Films with (100) faces: ionisation energy, electron affinity and band gap

Each row of the table is one of 16 films with (100) faces. The columns give the ionisation energy, electron affinity and band gap. All entries were obtained with HSE06 in VASP. Each crystal structure was first relaxed with PBEsol. The present values were calculated afterwards.

```
crystal         crystal structure    film  ionisation energy (eV)  electron affinity (eV)  band gap (eV)
BaAl2Te4(100)                I422  16.9 Å                   5.861                    3.45           2.41
TiGeO4(100)                  Cmmm   9.6 Å                   8.621                    5.95           2.67
YAgTe2(100)               P-42_1m  17.3 Å                   5.682                    4.35           1.33
SiO2(100)                  Pna2_1  12.7 Å                   8.019                    3.99           4.03
KLaTiO4(100)               P4/nmm   5.7 Å                   5.176                    1.33           3.85
AlGa2Sb3(100)                Imm2   6.5 Å                   4.955                    4.70           0.25
In3Sb2As(100)               I-4m2   9.1 Å                   4.975                    3.72           1.26
LiSbTe2(100)              P-42_1m  14.6 Å                   5.125                    4.29           0.84
HfTiO4(100)                  Pmma   5.8 Å                   7.561                    3.72           3.84
Te5Se(100)                     C2  17.6 Å                   5.288                    4.43           0.86
LiMgAs(100)                P4/nmm   7.9 Å                   3.762                    3.08           0.68
Li3ICl2(100)               I4/mmm   3.9 Å                   6.111                    1.70           4.41
Zn5TeSeS3(100)               Imm2   5.9 Å                   5.623                    3.40           2.23
Pb2SeS(100)                P4/nmm   4.3 Å                   5.243                    3.00           2.24
In2Te5(100)                  I4/m  12.0 Å                   5.882                    4.20           1.68
Ga2InSb3(100)                Imm2   8.8 Å                   4.909                    3.66           1.25
```

In most pairs of crystals, the one with the larger band gap also has the higher ionisation energy. An exception appears with KLaTiO4(100) and In2Te5(100). With 3.85 eV, KLaTiO4(100) has the larger band gap, while In2Te5(100) has 1.68 eV. The ionisation energy of KLaTiO4(100), 5.176 eV, is lower than the 5.882 eV of In2Te5(100).

KLaTiO4(100) and HfTiO4(100) have nearly the same band gap, 3.85 eV and 3.84 eV. Their ionisation energies differ clearly, 5.176 eV against 7.561 eV. Split the table into the 4 crystals that contain oxygen and the others. The mean band gap is 3.60 eV in the first group. It is 1.62 eV in the second. No crystal in the table exceeds the band gap of Li3ICl2(100), which is 4.41 eV. None falls below that of AlGa2Sb3(100), which is 0.25 eV.